## Results for films that contain cobalt: net spin moment per atom and density of states near the Fermi level

We calculate the net spin moment per atom and density of states near the Fermi level of 20 films that contain cobalt with LDA, using GPAW, and collect the results in the table below. We first relax all structures with PBEsol and then run the calculations on them.

\begin{tabular}{lrrrr}
\hline
crystal & crystal structure & film & net moment per atom (μB) & DOS within 0.2 eV of the Fermi level (states/eV per atom) \\
\hline
Co2PBr(11-20) & P-6m2 & 4.8 Å & 0.3 & 0.80 \\
CoCu5Pt(010) & Cm & 6.5 Å & 0.2 & 0.75 \\
MnCoMoB4(001) & – & 12 Å, Mn at the surface & 0.1 & 0.47 \\
AlCo2Pt(110) & – & 8 Å, Pt at the surface & 0.6 & 1.27 \\
CoNi(110) & P4/mmm & 10.3 Å & 1.2 & 1.30 \\
CoRh(11-20) & WC type & 7.9 Å & 1.1 & 1.79 \\
TiCoCu(001) & – & 9 Å, Co at the surface & 0.1 & 1.02 \\
SrCo2As2(101) & I4/mmm & 3.7 Å & 0.3 & 1.05 \\
Co4SiGe(010) & P2\_1/m & 3.7 Å & 0.8 & 1.31 \\
Co3Pd2Ir(100) & – & 8 Å, Ir at the surface & 1.2 & 1.35 \\
FeCo2(11-20) & P-6m2 & 6.1 Å & 2.0 & 1.11 \\
AlCoCuW(110) & P4mm & 7.9 Å & 0.1 & 0.86 \\
CoCu(10-10) & P-3m1 & 6.4 Å & 0.8 & 0.81 \\
CoNi2(0001) & – & 12 Å, Ni at the surface & 1.0 & 1.32 \\
Al5Co4Pt(110) & P4/mmm & 7.9 Å & 0.0 & 0.79 \\
Co2PdPt(001) & – & 9 Å, Pt at the surface & 1.1 & 1.29 \\
CoNiPt(0001) & – & 12 Å, Pt at the surface & 0.9 & 1.15 \\
CoRu(001) & – & 8 Å, Ru at the surface & 0.9 & 1.76 \\
FeCo2NiB4(010) & – & 8 Å, Ni at the surface & 0.1 & 0.69 \\
CoPd(100) & – & 8 Å, Pd at the surface & 1.1 & 1.14 \\
\hline
\end{tabular}

CoRh(11-20) has the highest density of states near the Fermi level in the table (1.79 states/eV per atom), and MnCoMoB4(001) has the lowest density of states near the Fermi level (0.47 states/eV per atom). The density of states near the Fermi level and the net spin moment per atom tend to move together: where the density of states near the Fermi level is higher, the net spin moment per atom is usually larger too. A comparison of CoRu(001) and FeCo2(11-20) runs against this tendency. CoRu(001) has the higher density of states near the Fermi level of the two (1.76 states/eV per atom against 1.11 states/eV per atom), while its net spin moment per atom (0.9 μB) is smaller than that of FeCo2(11-20) (2.0 μB).